## A survey of formation energy, density and volume per atom in crystals that contain cadmium

Listed below are 11 crystals that contain cadmium together with their formation energy, density and volume per atom, as calculated with rVV10 in VASP.

```json
[
  {"crystal": "CdAgSb3 (I4mm)", "formation energy (eV/atom)": 0.17, "density (g/cm³)": 7.11, "volume per atom (Å³)": 27.4},
  {"crystal": "CdPdSb3 (I4mm)", "formation energy (eV/atom)": 0.05, "density (g/cm³)": 7.57, "volume per atom (Å³)": 25.6},
  {"crystal": "CdSnSe2 (P4mm)", "formation energy (eV/atom)": -0.25, "density (g/cm³)": 5.63, "volume per atom (Å³)": 28.7},
  {"crystal": "Cd2TeSe (P4mm)", "formation energy (eV/atom)": -0.35, "density (g/cm³)": 6.26, "volume per atom (Å³)": 28.6},
  {"crystal": "CdSnS2 (P4mm)", "formation energy (eV/atom)": -0.39, "density (g/cm³)": 4.78, "volume per atom (Å³)": 25.7},
  {"crystal": "CdSnSe2 (P4/mmm)", "formation energy (eV/atom)": -0.47, "density (g/cm³)": 6.13, "volume per atom (Å³)": 26.3},
  {"crystal": "CdSnSeS (P4/mmm)", "formation energy (eV/atom)": -0.50, "density (g/cm³)": 5.70, "volume per atom (Å³)": 24.9},
  {"crystal": "CdS (P3_221)", "formation energy (eV/atom)": -0.63, "density (g/cm³)": 5.31, "volume per atom (Å³)": 22.6},
  {"crystal": "MgCd3Ge2O6 (P4mm)", "formation energy (eV/atom)": -1.14, "density (g/cm³)": 5.50, "volume per atom (Å³)": 15.2},
  {"crystal": "CdSnO2 (Cmc2_1)", "formation energy (eV/atom)": -1.26, "density (g/cm³)": 6.86, "volume per atom (Å³)": 15.9},
  {"crystal": "Zn3CdO4 (R-3m)", "formation energy (eV/atom)": -1.36, "density (g/cm³)": 6.92, "volume per atom (Å³)": 11.2}
]
```

Of the crystals in the table, CdPdSb3 has the highest density, at 7.57 g/cm³, and CdSnS2 the lowest, at 4.78 g/cm³. No clear connection between the formation energy and the density emerges from these data. If we separate out the 3 crystals that contain sulfur, their mean density comes to 5.26 g/cm³, while the rest average 6.50 g/cm³.